Density and volume per atom of crystals that contain oxygen

We have now calculated the density and volume per atom for 7 crystals that contain oxygen, using PET-OMat-S+D3(BJ) in UPET 0.3.1, and the results are collected in the table. Unlike the other columns, the mean atomic mass comes straight from the formula rather than from the calculations.

```json
[
  {"crystal": "MgGaInO4", "structure": "R3m", "density (g/cm³)": 5.46, "volume per atom (Å³)": 11.860, "mean atomic mass (u)": 39},
  {"crystal": "ScAlGaInO6", "structure": "R3", "density (g/cm³)": 5.45, "volume per atom (Å³)": 10.736, "mean atomic mass (u)": 35},
  {"crystal": "La2Ti2O7", "structure": "Cmc2_1", "density (g/cm³)": 5.79, "volume per atom (Å³)": 12.654, "mean atomic mass (u)": 44},
  {"crystal": "ZrHfO4", "structure": "I4_1/a", "density (g/cm³)": 8.27, "volume per atom (Å³)": 11.163, "mean atomic mass (u)": 56},
  {"crystal": "GaInO3", "structure": "C2/m", "density (g/cm³)": 6.12, "volume per atom (Å³)": 12.624, "mean atomic mass (u)": 47},
  {"crystal": "In2O3", "structure": "Pbcn", "density (g/cm³)": 7.30, "volume per atom (Å³)": 12.626, "mean atomic mass (u)": 56},
  {"crystal": "ZrMo2O8", "structure": "P-3m1", "density (g/cm³)": 3.74, "volume per atom (Å³)": 16.596, "mean atomic mass (u)": 37}
]
```

Where the density is higher, the mean atomic mass is usually higher too. The trend does not hold for ScAlGaInO6 compared with ZrMo2O8. With 5.45 g/cm³ against 3.74 g/cm³, ScAlGaInO6 has the higher density, but its mean atomic mass of 35 u is lower than that of ZrMo2O8, which is 37 u. Why is ZrMo2O8 less dense than ScAlGaInO6 when its atoms are heavier? They are spread out more, at 16.596 Å³ per atom compared with 10.736 Å³. Density is mean atomic mass over volume per atom, so the larger volume settles it. The density ranges from 3.74 g/cm³ for ZrMo2O8 up to 8.27 g/cm³ for ZrHfO4.